Listed below are the band gap and lattice parameter a of 13 crystals of space group P-4m2 that contain selenium, as calculated with r2SCAN in GPAW.

| crystal | band gap (eV) | a (Å) |
|---|---|---|
| Al3CuAs2Se2 | 1.4 | 3.979 |
| LiGa3As2Se2 | 1.2 | 3.987 |
| Ga3CuAs2Se2 | 0.3 | 3.987 |
| Ga3AuAs2Se2 | 0.0 | 4.016 |
| Li2NbSe2 | 0.0 | 4.181 |
| KInSe2 | 1.2 | 4.213 |
| Li2CrSe2 | 0.0 | 4.219 |
| Hg2SeS | 0.0 | 4.297 |
| In3CuSb2Se2 | 0.0 | 4.445 |
| In3AgSb2Se2 | 0.0 | 4.497 |
| ZrHfSe4 | 0.6 | 4.612 |
| CsNaMgSe2 | 1.9 | 4.743 |
| CsRbMgSe2 | 1.8 | 4.938 |

Of all entries, CsRbMgSe2 has the largest lattice parameter a (4.938 Å) and Al3CuAs2Se2 the smallest (3.979 Å). Sorting the entries by lattice parameter a does not put them in any recognisable order of band gap. Averaged over the 4 crystals that contain arsenic, the lattice parameter a is 3.992 Å, against 4.461 Å for the rest.